### Computed formation energy, shear modulus and density, crystals of space group Pm

Given: the formation energy, shear modulus and density of 10 crystals of space group Pm, as calculated with PET-MAD-S 1.6 in UPET 0.3.1. The formula alone fixes the mean atomic mass, so it is not a result of the calculations.

| crystal | formation energy (eV/atom) | shear modulus (GPa) | mean atomic mass (u) | density (g/cm³) |
|---|---|---|---|---|
| Li2SeC2SN2 | -0.406 | 5 | 22.12 | 1.7 |
| Si2SnN4 | -0.625 | 80 | 32.99 | 4.5 |
| Al2Ga3In2BP8 | -0.413 | 48 | 46.96 | 3.8 |
| AlGa5As3N3 | -0.299 | 57 | 53.53 | 5.4 |
| Ti3NbSi2Ge2 | -0.465 | 72 | 54.74 | 5.8 |
| Al4Ga2In2As5N3 | -0.411 | 47 | 55.85 | 5.0 |
| Mg3In3Ge2 | -0.053 | 14 | 70.33 | 5.3 |
| NbWSi3Ge | -0.289 | 156 | 72.27 | 8.4 |
| Zr3Hf5Si8 | -0.908 | 90 | 86.93 | 8.4 |
| AlGa2InSb3As | -0.242 | 27 | 90.18 | 5.2 |

Crystals with a higher shear modulus mostly have a higher density. Compare Si2SnN4 and Mg3In3Ge2: Si2SnN4 has the higher shear modulus (80 GPa, 14 GPa), but the lower density (4.5 g/cm³, 5.3 g/cm³). At 156 GPa, the shear modulus of NbWSi3Ge is the highest. At 5 GPa, that of Li2SeC2SN2 is the lowest. For the 4 crystals that contain silicon, the mean shear modulus is 100 GPa. For the rest it is 33 GPa.